# Films with (110) faces: minimum direct gap, surface energy and mean nearest-neighbour distance

This section reports calculated values of the minimum direct gap, surface energy and mean nearest-neighbour distance for 8 films with (110) faces. All calculations were carried out in the unnamed code at the HSE06 level.

| crystal | crystal structure | film | minimum direct gap (eV) | surface energy (J/m²) | mean nearest-neighbour distance (Å) |
|---|---|---|---|---|---|
| SrGeF6(110) | Fm-3m | 14.9 Å | 7.0 | 0.6 | 1.87 |
| LaNbO4(110) | C2/c | 9.8 Å | 5.3 | 1.0 | 1.94 |
| ZnBeTe2(110) | I-42d | 4.1 Å | 3.5 | 0.3 | 2.41 |
| La2SeNF(110) | C2/m | 15.1 Å | 3.1 | 0.8 | 2.45 |
| SnO2(110) | Pbcn | 11.0 Å | 2.9 | 1.4 | 2.01 |
| Cu2SiS3(110) | Cmc2_1 | 16.3 Å | 2.9 | 0.4 | 2.16 |
| Ba4P2O(110) | Cmce | 9.7 Å | 1.4 | 0.6 | 2.78 |
| Sr2MgSb2(110) | Cmc2_1 | 9.2 Å | 1.2 | 0.8 | 2.96 |

In general, the minimum direct gap is smaller where the mean nearest-neighbour distance is larger. Against this tendency, ZnBeTe2(110) has a larger mean nearest-neighbour distance than SnO2(110) (2.41 Å and 2.01 Å) but a larger minimum direct gap (3.5 eV and 2.9 eV). Of all crystals listed, Sr2MgSb2(110) shows the largest mean nearest-neighbour distance (2.96 Å). At the other end of the range stands SrGeF6(110), with 1.87 Å.